Calculated volume per atom, density and density of states near the Fermi level of crystals that contain platinum

Using VASP with rev-vdW-DF2, we calculated the volume per atom, density and density of states near the Fermi level of 14 crystals that contain platinum. Here are the numbers. Calculations of this kind do not show whether all of these crystals can be made, and some of them exist only on paper.

| crystal | volume per atom (Å³) | density (g/cm³) | DOS within 0.2 eV of the Fermi level (states/eV per atom) |
|---|---|---|---|
| Fe3Ni3Pt2 (P4mm) | 12.35 | 12.33 | 0.9 |
| PtRu5 (P-6m2) | 13.83 | 14.01 | 0.9 |
| Cu2AgPt (I4/mmm) | 13.97 | 12.78 | 0.3 |
| PtWS4 (P2/m) | 18.90 | 7.43 | 0.5 |
| PdPtTe2S2 (Pm) | 20.71 | 8.30 | 0.4 |
| TiPtMoSe6 (R3) | 21.62 | 6.94 | 0.5 |
| Pt2Te2SeS (P3m1) | 21.76 | 9.62 | 0.3 |
| PtWTe2S2 (P3m1) | 22.05 | 8.76 | 0.5 |
| TiPtTe2S2 (P2/m) | 22.95 | 6.78 | 0.4 |
| PtSbSe3 (C2/m) | 23.03 | 7.98 | 0.4 |
| VPt2Te3Se3 (P3m1) | 23.08 | 8.48 | 0.5 |
| Pt3Te4 (R-3m) | 23.89 | 10.88 | 0.3 |
| PtMoTe4 (P2/m) | 25.80 | 8.60 | 0.7 |
| Pt2Bi2Te5 (P-3m1) | 27.54 | 9.69 | 0.5 |

In this table there is no clear relation between the volume per atom and the density. To get the density, divide the mean atomic mass (in u) by the volume per atom (in Å³) and multiply by 1.6605. That gives g/cm³. The 8 crystals that contain tellurium have a mean volume per atom of 23.47 Å³, compared with 17.28 Å³ for the others. The largest volume per atom in the table belongs to Pt2Bi2Te5 (27.54 Å³), and the smallest to Fe3Ni3Pt2 (12.35 Å³).